# Films with (10-10) faces that contain nitrogen: band gap and ionisation energy

This table lists band gap and ionisation energy for 7 films with (10-10) faces that contain nitrogen. All values were calculated with PBE0@PBE in GPAW 26.7.0. The input structures had been relaxed with PBE.

| crystal | crystal structure | film | band gap (eV) | ionisation energy (eV) |
|---|---|---|---|---|
| BN(10-10) | wurtzite | 6.6 Å | 6.19 | 6.92 |
| AlN(10-10) | wurtzite | 13.5 Å | 4.65 | 6.96 |
| AlGa5N6(10-10) | P31m | 9.6 Å | 3.87 | 7.15 |
| Al5GaN6(10-10) | P31m | 4.7 Å | 3.84 | 6.66 |
| GaN(10-10) | wurtzite | 11.2 Å | 3.30 | 6.89 |
| Al2GaB3P3N3(10-10) | P31m | 14.3 Å | 2.80 | 5.71 |
| Al4InN5(10-10) | – | 14 Å, In at the surface | 2.43 | 5.94 |

The band gaps mostly follow the ionisation energies. A crystal with a higher ionisation energy usually has a larger band gap. Compare AlGa5N6(10-10) with BN(10-10). The ionisation energy of AlGa5N6(10-10), 7.15 eV, is higher than the 6.92 eV of BN(10-10). The band gap of AlGa5N6(10-10), 3.87 eV, is smaller than the 6.19 eV of BN(10-10). This goes against the tendency. The ionisation energy ranges from 5.71 eV for Al2GaB3P3N3(10-10) to 7.15 eV for AlGa5N6(10-10).